Table of density of states near the Fermi level and work function for films with (0001) faces

GPAW was used to calculate the density of states near the Fermi level and work function of 12 films with (0001) faces with PBE, and the results were entered in the table.

| crystal | crystal structure | film | DOS within 0.2 eV of the Fermi level (states/eV per atom) | work function (eV) |
|---|---|---|---|---|
| Co2Ir(0001) | – | 12 Å, Ir at the surface | 1.00 | 5.39 |
| Pd(0001) | hcp | 4.6 Å | 2.38 | 5.23 |
| Te5Se2(0001) | – | 14 Å, Se at the surface | 0.29 | 5.12 |
| Re(0001) | P6_3/mmc | 4.5 Å | 0.95 | 4.77 |
| CuAg2(0001) | – | 14 Å, Cu at the surface | 0.32 | 4.30 |
| Zn(0001) | – | 7 Å, Zn at the surface | 0.20 | 4.24 |
| NbW4(0001) | R-3m | 9.3 Å | 0.80 | 4.17 |
| Zr(0001) | hcp | 10.3 Å | 1.57 | 4.17 |
| GaMoSi(0001) | P3_212 | 6.6 Å | 0.83 | 4.14 |
| HfSn2(0001) | – | 13 Å, Sn at the surface | 0.62 | 4.00 |
| Ti2Ta3Si10(0001) | – | 11 Å, Ti at the surface | 0.75 | 3.92 |
| K(0001) | hcp | 11.7 Å | 0.81 | 2.46 |

Pd(0001) showed the highest density of states near the Fermi level in the table (2.38 states/eV per atom), while the lowest density of states near the Fermi level, 0.20 states/eV per atom, was found for Zn(0001). No clear relation between the work function and the density of states near the Fermi level appeared in this table. The work function was almost equal for Zn(0001) (4.24 eV) and Zr(0001) (4.17 eV), whereas the density of states near the Fermi level was distinctly different (0.20 states/eV per atom and 1.57 states/eV per atom).